### Change in volume per atom and distance to the site's neighbours of point defects in crystals that contain carbon

We calculated the change in volume per atom and distance to the site's neighbours of 6 point defects in crystals that contain carbon with WC, using GPAW. The results are given in the table.

```
crystal	crystal structure	defect	change in volume (%)	mean distance to neighbours (Å)
Si3Ge3SnC	Pm	16.7% As	0.346	2.505
NbSiC2	P3m1	25% N	-2.371	2.024
C	diamond	F-doped, cell of 32 atoms	3.755	1.864
Cr2AlC	P6_3/mmc	25% V	2.122	2.001
Ti2CN	R-3m	25% O	0.359	2.178
MoSiC2	P3m1	25% Nb	1.318	2.099
```

In general, a larger distance to the site's neighbours goes with a smaller change in volume per atom, with some exceptions. Compare Ti2CN with 25% O and NbSiC2 with 25% N. The distance to the site's neighbours is 2.178 Å for Ti2CN with 25% O and 2.024 Å for NbSiC2 with 25% N. The change in volume per atom of Ti2CN with 25% O, 0.359 %, is nevertheless larger than that of NbSiC2 with 25% N, -2.371 %.